The band gaps of crystals that contain oxygen

For this report I calculated the band gaps of 18 crystals that contain oxygen, using PBE+D3(BJ) in ABINIT, and the results are gathered in the table below. Before these calculations, the structures were relaxed using a different method, PBE. The mean atomic mass is fixed by the formula, so it is not one of the calculated results.

```
crystal             band gap (eV)  mean atomic mass (u)
La2O3 (P-3m1)               3.844                  65.2
Li4H3BrO3 (P2_1/m)          4.572                  14.4
SiO2 (P3_221)               5.716                  20.0
GeO2 (P3_221)               3.203                  34.9
ZnO (rock salt)             0.790                  40.7
Li3CuO3 (P4_2/mnm)          1.106                  18.9
NaBiO3 (R-3)                1.106                  56.0
Li7AuO4 (R-3m)              2.566                  25.8
HgSO4 (F-43m)               1.515                  49.4
Li3AgO3 (P4_2/mnm)          1.284                  25.2
Sr4Sb2O (I4/mmm)            1.016                  87.1
Sr4Bi2O (I4/mmm)            0.915                 112.1
Si2GeO6 (C2)                4.562                  25.0
NaBiO2 (P4mm)               1.212                  66.0
Sr4P2O (I4/mmm)             1.238                  61.2
Li4H3ClO3 (P2_1/m)          4.694                  10.4
In2Pb2O5 (Ima2)             1.353                  80.4
Li4H3IO3 (P2_1/m)           4.364                  18.7
```

The band gap ranges from 0.790 eV for ZnO up to 5.716 eV for SiO2. On the whole, crystals with a larger band gap have a lower mean atomic mass, although the pattern is not perfect. La2O3 goes against this. Its band gap is larger than that of Li3CuO3 (3.844 eV against 1.106 eV), yet its mean atomic mass is higher (65.2 u against 18.9 u). The mean band gap is 4.543 eV for the 3 crystals that contain hydrogen and 2.095 eV for all the others.